# Table of formation energy, elastic constant C12, elastic constant C11 and elastic constant C44 for crystals of two elements

We calculated the formation energy, elastic constant C12, elastic constant C11 and elastic constant C44 of 8 crystals of two elements with AM05, using SIESTA 5.4.2, and list them in the following table.

| crystal | formation energy (eV/atom) | C12 (GPa) | C11 (GPa) | C44 (GPa) |
|---|---|---|---|---|
| VN (rock salt) | -1.302 | 165 | 683.6 | 129.3 |
| HfCu (CsCl type) | -0.082 | 141 | 177.7 | 57.2 |
| AlCo (CsCl type) | -0.635 | 139 | 306.2 | 155.0 |
| AlNi (R-3m) | -0.415 | 107 | 252.8 | 72.4 |
| LuAu (CsCl type) | -0.854 | 90 | 163.4 | 55.7 |
| NaZn (CsCl type) | 0.334 | 29 | 24.2 | 26.7 |
| NaIn3 (Cu3Au type) | -0.092 | 24 | 45.5 | 14.4 |
| NaCd (CsCl type) | 0.018 | 23 | 23.4 | 21.4 |

The formation energy is highest for NaZn, at 0.334 eV/atom, and lowest for VN, at -1.302 eV/atom. In most cases, the higher the formation energy, the lower the elastic constant C11. The trend does not hold for AlNi and LuAu, among others: AlNi has the higher formation energy of the two (-0.415 eV/atom against -0.854 eV/atom) but a higher elastic constant C11 (252.8 GPa against 163.4 GPa). Averaged over the 3 crystals that contain sodium, the formation energy is 0.087 eV/atom, against -0.658 eV/atom for the rest.